Data on point defects in crystals that contain bismuth: maximum shift of a host atom and outward shift of the neighbours

All maximum shift of a host atom and outward shift of the neighbours values for the 10 point defects in crystals that contain bismuth below were calculated in VASP at the PBE+D3(BJ) level.

```
crystal	crystal structure	defect	max. shift of a host atom (Å)	mean outward shift of neighbours (Å)
Cu3BiSe2ClO8	Pmmn	Cu vacancy (site 1 of 2), cell of 29 atoms	0.822	0.2
Bi2SbTe3	P3m1	Te-on-Sb antisite (3-fold site), cell of 36 atoms	0.125	0.1
BiTe	P-3m1	Te-on-Bi antisite (site 3 of 3), cell of 36 atoms	0.066	0.1
BiSbTe2Se	R3m	Bi-on-Sb antisite, cell of 35 atoms	0.076	0.1
BiSb3Se6	R3m	Sb vacancy (site 2 of 3), cell of 29 atoms	0.268	0.0
BiSb3Te3S3	Cm	Bi-on-Te antisite (5-fold site), cell of 30 atoms	0.095	-0.1
BiSCl	Pnma	Cl vacancy, cell of 23 atoms	0.096	-0.1
BiI	C2/m	Bi vacancy (5-fold site), cell of 23 atoms	1.280	-0.1
BiTeCl	P6_3mc	Cl vacancy, +1.6% biaxial strain in the (0001) plane, cell of 23 atoms	0.237	-0.1
BiSb3Te4S2	R3m	Sb vacancy (site 2 of 3), cell of 29 atoms	0.226	-0.1
```

The maximum shift of a host atom ranges from 0.066 Å for the Te-on-Bi antisite in BiTe up to 1.280 Å for the Bi vacancy in BiI. Across these entries, the maximum shift of a host atom does not follow the outward shift of the neighbours in any recognizable way. A mean maximum shift of a host atom of 0.138 Å is found for the 6 crystals that contain tellurium, against 0.617 Å for all other entries.